# Calculated shear modulus and bulk modulus of crystals of space group C2 that contain phosphorus

All values in the table were calculated with PET-MAD-S 1.6+D3(BJ) using UPET 0.3.1. They cover the shear modulus and bulk modulus of 12 crystals of space group C2 that contain phosphorus.

| crystal | shear modulus (GPa) | bulk modulus (GPa) |
|---|---|---|
| AlGa3In2P6 | 42 | 76 |
| TaNbP2 | 103 | 172 |
| Ga3In2P5 | 42 | 75 |
| TaNb3P4 | 101 | 173 |
| Ta3NbP4 | 103 | 174 |
| Nb4As3P | 95 | 165 |
| Ga2In2SbAs2P | 33 | 59 |
| Al7InAs2P6 | 43 | 76 |
| AlIn3Sb2P2 | 26 | 57 |
| Al5In3As2P6 | 38 | 72 |
| AlIn7As2P6 | 31 | 66 |
| Ga2In2Sb3P | 28 | 52 |

Ta3NbP4 has the highest bulk modulus in the table (174 GPa), and Ga2In2Sb3P has the lowest bulk modulus (52 GPa). Crystals with a higher shear modulus tend to have a higher bulk modulus as well. The trend does not hold for TaNbP2 compared with TaNb3P4. With a shear modulus of 103 GPa against 101 GPa, TaNbP2 still has the lower bulk modulus, 172 GPa against 173 GPa. Crystals that contain niobium, 4 in total, average 171 GPa in bulk modulus. The remaining crystals average 67 GPa.